This data set lists the density of states near the Fermi level and work function of 7 films with (100) faces, all calculated with PBE in VASP 6.6.1. The calculations start from crystal structures that had previously been relaxed with LDA.

```
crystal       crystal structure                    film  DOS within 0.2 eV of the Fermi level (states/eV per atom)  work function (eV)
Au(100)                  I4/mmm                   5.1 Å                                                      0.295               4.792
Ni2SiGe(100)               P2_1                  13.6 Å                                                      0.375               4.546
Al4CuRh(100)               I422                  11.9 Å                                                      0.448               4.232
YIr2Si2(100)             I4/mmm                  12.0 Å                                                      0.497               4.337
NbMoAs2(100)               Imm2                  10.0 Å                                                      0.792               4.324
Al2CoRu(100)               P2_1                   9.3 Å                                                      1.229               4.430
SrZrSi2(100)                  –  9 Å, Zr at the surface                                                      1.240               4.186
```

A larger work function mostly goes together with a lower density of states near the Fermi level in this set, with some exceptions. Set against Al4CuRh(100), Al2CoRu(100) breaks the pattern: with 4.430 eV its work function is larger than the 4.232 eV of Al4CuRh(100), but with 1.229 states/eV per atom its density of states near the Fermi level is higher than the 0.448 states/eV per atom of Al4CuRh(100). Among the crystals listed, the largest work function belongs to Au(100) (4.792 eV) and the smallest work function to SrZrSi2(100) (4.186 eV).